Values of formation energy, density and mean nearest-neighbour distance were computed with PBEsol in VASP 6.6.1 for 10 crystals of space group P-6m2 that contain nitrogen. They are listed below.

```
crystal     formation energy (eV/atom)  density (g/cm³)  mean nearest-neighbour distance (Å)
Hf3TiN4                         -1.898            12.21                                 2.21
HfTi3N4                         -1.842             7.97                                 2.14
Zr3HfNb4N8                      -1.622             8.83                                 2.21
HfNb5N6                         -1.452             9.53                                 2.19
Sc2GaN3                         -1.360             4.47                                 2.08
TiCrN2                          -1.178             5.28                                 1.94
Ta2WN3                          -0.987            15.55                                 2.20
Cr2Mo2CN3                       -0.548             8.07                                 2.07
W4Mo3N7                         -0.415            13.24                                 2.16
CrMoCN                          -0.378             8.03                                 2.06
```

- Ta2WN3 has the highest density (15.55 g/cm³) and Sc2GaN3 the lowest (4.47 g/cm³).
- The density and the mean nearest-neighbour distance tend to increase together: crystals with a higher density mostly have a larger mean nearest-neighbour distance.
- This does not hold for W4Mo3N7 and Zr3HfNb4N8: W4Mo3N7 has the higher density of the two, 13.24 g/cm³ compared with 8.83 g/cm³, while its mean nearest-neighbour distance of 2.16 Å is smaller than the 2.21 Å of Zr3HfNb4N8.
- Cr2Mo2CN3 and HfTi3N4 also deviate from the trend: Cr2Mo2CN3 has the higher density (8.07 g/cm³ against 7.97 g/cm³), but its mean nearest-neighbour distance is smaller (2.07 Å against 2.14 Å).
- For the 3 crystals that contain chromium, the mean density is 7.13 g/cm³. The rest have a mean of 10.26 g/cm³.